Table of formation energy and volume per atom for crystals that contain iridium

The following values of formation energy and volume per atom for 11 crystals that contain iridium are calculated, not measured. The calculations used revTPSS as implemented in VASP 6.6.1. Unlike the other columns, the mean atomic mass is fixed by the formula and was not calculated.

```
crystal,formation energy (eV/atom),mean atomic mass (u),volume per atom (Å³)
LaIr5 (P6/mmm),-0.1927,183.3,17.52
LaIr3Si2 (P6/mmm),-0.9639,128.6,16.57
Pt2Ir2SiGe3 (Pm),-0.5461,127.6,15.41
AgIrW2 (Pmm2),0.2351,166.9,15.06
PtIr (CsCl type),0.4099,193.7,14.84
PtIr (Cmmm),0.2306,193.7,14.81
PtIrSi (half-Heusler),-0.6538,138.5,14.79
PtIrW2 (Pmm2),-0.2940,188.7,14.75
PtIr (R-3m),0.0842,193.7,14.52
AlGaIr2 (P4/mmm),-0.7057,120.3,13.54
Al2RhIr (P4/mmm),-1.0163,87.3,13.27
```

Crystals with a higher mean atomic mass generally have a higher formation energy as well, though not without exception. PtIrW2 and AgIrW2 run against this trend. The mean atomic mass of PtIrW2 is higher (188.7 u versus 166.9 u), while its formation energy is lower (−0.2940 eV/atom versus 0.2351 eV/atom). The highest formation energy here belongs to PtIr (CsCl type) (0.4099 eV/atom), and the lowest to Al2RhIr (−1.0163 eV/atom).